Each row is one of 10 point defects in crystals that contain fluorine. The columns give the maximum atomic spin moment and gap between filled and empty levels. These were calculated in VASP 6.6.1 with LDA. All structures had been relaxed with PBEsol first. That is a different method from the one used here.

```
crystal     crystal structure                                                               defect  max. spin moment of an atom (μB)  gap between filled and empty levels (eV)
CaBrF                  P4/nmm                                         Br vacancy, cell of 23 atoms                              0.07                                     0.000
PbF2                     Pnma                                                             12.5% In                              0.42                                     0.139
TiInF4                  P-43m                                  Ti-on-In antisite, cell of 24 atoms                              1.63                                     0.000
AlF3                     Cmcm                                           Pb-doped, cell of 24 atoms                              0.33                                     0.000
Rb4TiPtF12              P-3m1                                     F interstitial, cell of 37 atoms                              0.23                                     0.000
PbClF                    Pmmn  Cl vacancy, −2% biaxial strain in the (100) plane, cell of 23 atoms                              0.09                                     0.027
SrF2                 fluorite                                           In-doped, cell of 24 atoms                              0.45                                     0.000
PaNa3F8                I4/mmm                                                              12.5% O                              0.66                                     0.000
TlAgGeF6                F-43m                                            V-doped, cell of 36 atoms                              0.93                                     0.000
MgF2                 P4_2/mnm                                     F interstitial, cell of 25 atoms                              0.41                                     1.033
```

No clear tendency connects the maximum atomic spin moment with the gap between filled and empty levels in these crystals. The maximum atomic spin moment ranges from 0.07 μB for the Br vacancy in CaBrF to 1.63 μB for the Ti-on-In antisite in TiInF4.